The table below collects the band gap, ionisation energy and electron affinity of 7 films with (100) faces, all of which were calculated at the PBEsol level with Quantum ESPRESSO 7.5. Structural relaxation preceded the calculations and was performed with PBE.

| crystal | crystal structure | film | band gap (eV) | ionisation energy (eV) | electron affinity (eV) |
|---|---|---|---|---|---|
| HfNF(100) | Pmn2_1 | 8.3 Å | 1.9 | 4.4 | 2.436 |
| ZrHfO4(100) | I-4m2 | 8.0 Å | 3.9 | 6.8 | 2.857 |
| SiO2(100) | I4_1/amd | 5.3 Å | 3.9 | 6.9 | 3.005 |
| YTaO4(100) | I-4m2 | 8.0 Å | 3.6 | 6.6 | 3.076 |
| Nb2O5(100) | C2/m | 6.5 Å | 2.1 | 5.9 | 3.837 |
| In3SbP2(100) | Imm2 | 8.7 Å | 1.0 | 5.0 | 4.001 |
| Al5As2P3(100) | – | 8 Å, As at the surface | 1.3 | 5.6 | 4.329 |

On the whole, the ionisation energy and the band gap rise together: where the ionisation energy is higher, the band gap is usually larger too. One departure from the trend concerns In3SbP2(100) and HfNF(100). Although the ionisation energy of In3SbP2(100) is higher, at 5.0 eV compared with 4.4 eV, its band gap is smaller, 1.0 eV against 1.9 eV. Those 4 crystals in the table that contain oxygen show a mean ionisation energy of 6.5 eV, the rest one of 5.0 eV.